Computed formation energy, density and volume per atom for crystals of space group R3m

All entries in the table come from PBE calculations in VASP and give the formation energy, density and volume per atom of 10 crystals of space group R3m.

| crystal | formation energy (eV/atom) | density (g/cm³) | volume per atom (Å³) |
|---|---|---|---|
| In7Cu4Sb | -0.0088 | 7.4 | 22.1 |
| CuPb4Se4S4 | -0.0755 | 6.2 | 27.6 |
| LaTlSeS | -1.4939 | 6.0 | 31.2 |
| MgRhP2 | -0.2081 | 3.8 | 20.9 |
| Si9C | 0.1872 | 2.4 | 18.5 |
| GaAuSeS | -0.1461 | 8.1 | 19.3 |
| Ge3Sn3C2 | 0.4582 | 6.0 | 20.6 |
| Al2Ga2AsP3 | -0.4941 | 3.5 | 21.5 |
| BaYbPBr | -1.5922 | 5.4 | 32.1 |
| Cd3PbSe4 | -0.5479 | 5.5 | 32.2 |

In most cases, the larger the volume per atom, the lower the formation energy. Exceptions exist. One is In7Cu4Sb, whose volume per atom of 22.1 Å³ is larger than the 20.9 Å³ of MgRhP2, while its formation energy of -0.0088 eV/atom is higher than the -0.2081 eV/atom of MgRhP2.

A further departure occurs for CuPb4Se4S4 and Al2Ga2AsP3: although CuPb4Se4S4 has a larger volume per atom (27.6 Å³ versus 21.5 Å³), its formation energy (-0.0755 eV/atom) is higher than that of Al2Ga2AsP3 (-0.4941 eV/atom). Of all entries, Cd3PbSe4 has the largest volume per atom, at 32.2 Å³, and Si9C the smallest volume per atom, at 18.5 Å³. For BaYbPBr and Cd3PbSe4, the volume per atom is almost the same, 32.1 Å³ and 32.2 Å³, whereas the formation energy is clearly different, -1.5922 eV/atom and -0.5479 eV/atom.